For each of 10 films with (11-20) faces, the electron affinity, band gap and ionisation energy were calculated with PBEsol+D3(BJ), using SIESTA, and are entered in the table. Structures were relaxed beforehand with r2SCAN.

| crystal | crystal structure | film | electron affinity (eV) | band gap (eV) | ionisation energy (eV) |
|---|---|---|---|---|---|
| MgSiO3(11-20) | R3c | 9.7 Å | 2.87 | 3.5 | 6.41 |
| InCdSbS(11-20) | R3m | 6.6 Å | 3.85 | 1.2 | 5.05 |
| GaInS3(11-20) | R3c | 6.4 Å | 4.81 | 1.2 | 5.99 |
| Cd4HgS5(11-20) | R3m | 4.1 Å | 3.64 | 2.2 | 5.79 |
| In5Sb2AsP2(11-20) | R3m | 8.7 Å | 3.84 | 1.0 | 4.81 |
| ZnSiO3(11-20) | R3m | 11.0 Å | 3.98 | 2.8 | 6.83 |
| AlIn2P2N(11-20) | P3m1 | 3.8 Å | 3.56 | 1.9 | 5.48 |
| KIO3(11-20) | R3m | 12.3 Å | 3.04 | 2.9 | 5.97 |
| Ge(11-20) | P6_3/mmc | 10.0 Å, H-capped | 3.14 | 1.2 | 4.36 |
| Al3GaP2N2(11-20) | P3m1 | 8.7 Å | 4.01 | 1.0 | 5.01 |

Taking only the 3 crystals that contain oxygen gives a mean band gap of 3.1 eV. All other entries give 1.4 eV. Most crystals with a larger band gap have a higher ionisation energy too, but the trend is not strict. Compare Cd4HgS5(11-20) with GaInS3(11-20): Cd4HgS5(11-20) has the larger band gap (2.2 eV against 1.2 eV) but the lower ionisation energy (5.79 eV against 5.99 eV). A further case: band gap is 1.2 eV for Ge(11-20) and 1.0 eV for Al3GaP2N2(11-20), so Ge(11-20) has the larger band gap. Even so, the ionisation energy of Ge(11-20) (4.36 eV) is lower than that of Al3GaP2N2(11-20) (5.01 eV).